## Crystals of space group Pm that contain arsenic compared by mean nearest-neighbour distance, lattice parameter b and density

The table below lists the mean nearest-neighbour distance, lattice parameter b and density of 13 crystals of space group Pm that contain arsenic, as calculated with PET-OMat-S+D3(BJ) in UPET. Note the difference in kind: the mean atomic mass comes from the formula, not from the calculations. Not every crystal considered here is necessarily one that can be made. Calculations of this type do not decide the question, and some of the crystals exist only on paper.

```
crystal        mean nearest-neighbour distance (Å)   b (Å)  mean atomic mass (u)  density (g/cm³)
AlGa2BAs4                                   2.2746  3.8297                 59.62            4.861
Al2InBAs4                                   2.3004  3.8826                 59.91            4.637
Sb5As3Se12                                  2.5936  3.8958                 89.06            5.776
Al4GaIn3As2P6                               2.4183  3.9989                 53.61            3.915
Ga3AlAs4                                    2.4556  4.0062                 66.98            4.857
Bi2SbAsS4I4                                 2.7118  4.0320                104.21            5.983
Al2In2AsP3                                  2.4356  4.0392                 56.43            4.002
Al3Ga2InAs6                                 2.4678  4.0614                 65.40            4.585
Sb2As2Te5Se                                 2.8343  4.1271                111.03            6.490
Bi2SbAsTe3Se3                               2.8880  4.1471                123.44            7.100
Mg4ZnCdAs4                                  2.6248  4.1775                 57.47            4.694
Ga2In2Sb3As                                 2.6099  4.4104                101.16            5.549
In4Sb2AsP                                   2.6559  4.4347                101.09            5.437
```

Crystals with a larger lattice parameter b mostly have a larger mean nearest-neighbour distance as well. Not every pair fits, however. For Al2In2AsP3 and Sb5As3Se12 the lattice parameter b is 4.0392 Å and 3.8958 Å, and the mean nearest-neighbour distance is 2.4356 Å and 2.5936 Å, so the larger lattice parameter b here goes with the smaller mean nearest-neighbour distance. The mean lattice parameter b is 3.9697 Å for the 6 crystals that contain aluminium and 4.1749 Å for the rest of the table. Looking down the column for lattice parameter b, we find the largest value for In4Sb2AsP (4.4347 Å) and the smallest for AlGa2BAs4 (3.8297 Å).